**Crystals of two elements: density of states near the Fermi level and net spin moment per atom**

Take 11 crystals of two elements. Their density of states near the Fermi level and net spin moment per atom, as listed below, were obtained from rSCAN calculations in Quantum ESPRESSO. One point on the geometry. The structures come from an earlier relaxation with PBEsol. The mean atomic mass is given by the composition. The calculations do not produce it.

| crystal | DOS within 0.2 eV of the Fermi level (states/eV per atom) | net moment per atom (μB) | mean atomic mass (u) |
|---|---|---|---|
| CoO (rock salt) | 1.7 | 1.5 | 37 |
| FePt (CsCl type) | 1.1 | 1.9 | 125 |
| FePd (CsCl type) | 1.1 | 1.8 | 81 |
| Co2Ir (CdI2 type) | 1.0 | 1.5 | 103 |
| MnFe3 (P4/mmm) | 0.9 | 2.2 | 56 |
| MnCo (P4/mmm) | 0.8 | 2.5 | 57 |
| MnCo (CsCl type) | 0.8 | 2.0 | 57 |
| FeO (rock salt) | 0.5 | 2.0 | 36 |
| CoSi (CsCl type) | 0.4 | 0.4 | 44 |
| FeCo (CsCl type) | 0.3 | 2.4 | 57 |
| FeP (Pnma) | 0.1 | 0.0 | 43 |

Does the net spin moment per atom follow the mean atomic mass? In this table, not in any clear way. 3 of the crystals contain manganese. Their average net spin moment per atom comes to 2.2 μB. The other crystals average 1.4 μB.